Results for films with (110) faces: ionisation energy and electron affinity

Each of the 10 films with (110) faces in the table was calculated with rSCAN in GPAW 26.7.0, and the columns give the resulting ionisation energy and electron affinity. Before these calculations, all structures had been relaxed with PBEsol.

\begin{tabular}{lrrrr}
\hline
crystal & crystal structure & film & ionisation energy (eV) & electron affinity (eV) \\
\hline
NbP(110) & I4\_1md & 8.2 Å & 4.0 & 3.960 \\
ZnSnAs2(110) & I-42d & 8.3 Å & 5.1 & 4.505 \\
LiH(110) & rock salt & 9.8 Å & 4.5 & 1.085 \\
Ge(110) & Ia-3 & 9.8 Å, H-capped & 4.5 & 4.405 \\
Na2Te(110) & antifluorite & 10.2 Å & 4.9 & 2.374 \\
GaP(110) & zinc blende & 5.8 Å & 5.7 & 5.092 \\
SiGe(110) & zinc blende & 17.6 Å, H-capped & 4.6 & 3.563 \\
AlP(110) & zinc blende & 7.7 Å & 6.1 & 4.392 \\
GaCuSe2(110) & I-42d & 7.9 Å & 5.4 & 3.986 \\
LiCl(110) & rock salt & 5.4 Å & 6.7 & 1.438 \\
\hline
\end{tabular}

The largest electron affinity in the table belongs to GaP(110) (5.092 eV), the smallest to LiH(110) (1.085 eV). Across the table, knowing the electron affinity of a crystal says little about its ionisation energy. The mean electron affinity is 4.481 eV among the 3 crystals that contain phosphorus and 3.051 eV among the others.